## Point defects in crystals that contain nitrogen: calculated defect formation energy, outward shift of the neighbours and maximum shift of a host atom

For 6 point defects in crystals that contain nitrogen, the defect formation energy, outward shift of the neighbours and maximum shift of a host atom were computed with PET-OMAD-S. The program used was UPET 0.3.1. The table summarises the results.

```
crystal    crystal structure                                               defect  defect formation energy (eV)  mean outward shift of neighbours (Å)  max. shift of a host atom (Å)
Hf2Ti3CN4               R-3m    Hf-on-Ti antisite (site 1 of 2), cell of 40 atoms                        -0.047                                   0.0                          0.051
Ge3Sn3N8                Imm2            N vacancy (site 3 of 4), cell of 27 atoms                         0.979                                   0.0                          0.269
HfTi2N3               I4/mmm  N vacancy (next to 1 Hf and 5 Ti), cell of 29 atoms                         2.998                                   0.1                          0.084
TaN                  WC type                          N vacancy, cell of 35 atoms                         4.177                                   0.0                          0.019
Hf3CN2                  C2/m           Hf vacancy (site 1 of 4), cell of 23 atoms                         4.496                                   0.1                          0.103
ZrTiCN                   R3m                         Ti vacancy, cell of 27 atoms                         6.431                                   0.1                          0.130
```

The defect formation energy ranges from -0.047 eV for the Hf-on-Ti antisite in Hf2Ti3CN4 to 6.431 eV for the Ti vacancy in ZrTiCN. The table suggests a connection between defect formation energy and outward shift of the neighbours. Crystals with a higher defect formation energy usually show a larger outward shift of the neighbours as well. The trend does not hold for the N vacancy in TaN and the N vacancy in HfTi2N3. Although the defect formation energy of the N vacancy in TaN is higher (4.177 eV compared with 2.998 eV), its outward shift of the neighbours of 0.0 Å is smaller than the 0.1 Å of the N vacancy in HfTi2N3. The defect energies below are for neutral defects, with atoms exchanged with the pure elements.